# Calculated maximum gap near the Fermi level and change in volume per atom of point defects in crystals that contain nitrogen

The following table holds the maximum gap near the Fermi level and change in volume per atom of 13 point defects in crystals that contain nitrogen. The values come from calculations in the unnamed plane-wave code with r2SCAN+D3(BJ).

| crystal | crystal structure | defect | max. gap near the Fermi level (eV) | change in volume (%) |
|---|---|---|---|---|
| AlN | wurtzite | Sb-doped, cell of 72 atoms | 2.52 | 1.66 |
| Mg2PN3 | Cmc2_1 | In-doped, cell of 48 atoms | 2.49 | 1.91 |
| Ge3N4 | I-43d | 6.25% C | 1.62 | 1.09 |
| Si2GeN4 | Imma | S-doped, cell of 28 atoms | 1.55 | 5.21 |
| ScAlGa4N6 | Cm | C-doped, cell of 36 atoms | 1.39 | 0.76 |
| Mg2InSbN4 | Pmn2_1 | Bi-doped, cell of 32 atoms | 1.30 | 1.24 |
| Zn2PN3 | Cmc2_1 | Se-doped, cell of 36 atoms | 1.30 | 4.67 |
| Y2Sc2InN5 | C2/m | O-doped, cell of 30 atoms | 1.19 | −0.30 |
| AgNO2 | Imm2 | S-doped, cell of 32 atoms | 0.78 | 1.27 |
| ScN | P6_3/mmc | C-doped, cell of 32 atoms | 0.62 | 0.81 |
| Y3Sc4N7 | C2/m | 12.5% Ca | 0.61 | 1.85 |
| YSc3AlN5 | R3m | S-doped, cell of 30 atoms | 0.41 | 3.13 |
| Al6C3N2 | R-3m | Sn-doped, cell of 44 atoms | 0.32 | 1.34 |

In the table, the maximum gap near the Fermi level of Sb-doped AlN (2.52 eV) is the largest, and that of Sn-doped Al6C3N2 (0.32 eV) the smallest. In this set, the change in volume per atom does not follow the maximum gap near the Fermi level in any clear way. The mean maximum gap near the Fermi level is 0.74 eV among the 3 crystals that contain yttrium and 1.39 eV among the others.